Below are 16 crystals that contain boron with their density and volume per atom. The values come from LDA calculations in the unnamed plane-wave code. The mean atomic mass column is obtained from the formula, not from the calculations.

```
crystal,structure,density (g/cm³),volume per atom (Å³),mean atomic mass (u)
B4SbP3,P-43m,4.221,12.7,32.2
NbB,rock salt,7.312,11.8,51.9
Al2Ga3BSb5As,Cm,5.285,25.1,79.8
WB,I4_1/amd,16.030,10.1,97.3
Fe3CoB2,Fmm2,8.320,8.3,41.3
AlBPN,P-6m2,2.456,14.0,20.7
MnB2,P6/mmm,5.907,7.2,25.5
AlBSbN,P-6m2,4.474,16.1,43.4
AlB3As4,P-6m2,3.802,19.6,44.9
Al2InBAs4,R3m,4.681,21.3,59.9
Ga4B2Sb5P,P1,5.852,22.2,78.4
Sc3B5N8,P3m1,3.239,9.6,18.8
Ga2BSbP2,P1,5.019,18.4,55.7
AlB3N4,P-6m2,2.433,9.8,14.4
BN,zinc blende,3.591,5.7,12.4
AlB2N3,Fmm2,2.595,9.7,15.1
```

The volume per atom ranges from 5.7 Å³ for BN to 25.1 Å³ for Al2Ga3BSb5As. On the whole, the volume per atom is larger where the mean atomic mass is higher.

The tendency does not hold for WB and AlB3As4. Although WB has the higher mean atomic mass of the two (97.3 u, 44.9 u), its volume per atom of 10.1 Å³ is smaller than the 19.6 Å³ of AlB3As4. Averaged over the 3 crystals that contain arsenic, the volume per atom is 22.0 Å³, against 12.0 Å³ for the rest.